**Tungsten-doped crystals: maximum gap near the Fermi level and distance to the site's neighbours**

The maximum gap near the Fermi level and distance to the site's neighbours in this table were calculated for 12 tungsten-doped crystals with r2SCAN. The calculations were run in the unnamed code.

```
crystal,crystal structure,defect,max. gap near the Fermi level (eV),mean distance to neighbours (Å)
GaCuSe2,I-42d,"W-doped, cell of 40 atoms",0.277,2.421
CuInS2,I-42d,"W-doped, cell of 40 atoms",0.302,2.312
PbTe,rock salt,"W-doped, cell of 32 atoms",0.369,2.912
GaP,zinc blende,"W-doped, cell of 32 atoms",0.554,2.343
Mo3Se4,R-3,"W-doped, cell of 28 atoms",1.225,2.640
MoO3,P2_1/c,"W-doped, cell of 32 atoms",1.874,1.944
SiN2,Pa-3,"W-doped, cell of 48 atoms",2.180,2.039
ZnS,wurtzite,"W-doped, cell of 36 atoms",2.186,2.340
ZrO2,P2_1/c,"W-doped, cell of 24 atoms",2.537,2.109
TaNbAl2O8,Pnc2,"W-doped, cell of 48 atoms",2.678,1.980
Nb2O5,Pbam,"W-doped, cell of 28 atoms",2.977,1.869
BaMoO4,I4_1/a,"W-doped, cell of 24 atoms",4.554,1.783
```

As a rule, though with some exceptions, the crystals with the larger maximum gaps near the Fermi level have the smaller distances to the site's neighbours. W-doped Mo3Se4 goes against this trend. Its maximum gap near the Fermi level is larger than that of W-doped CuInS2, 1.225 eV against 0.302 eV. Yet its distance to the site's neighbours is larger, 2.640 Å against 2.312 Å. Of all entries, W-doped GaCuSe2 has the smallest maximum gap near the Fermi level at 0.277 eV, and W-doped BaMoO4 the largest at 4.554 eV.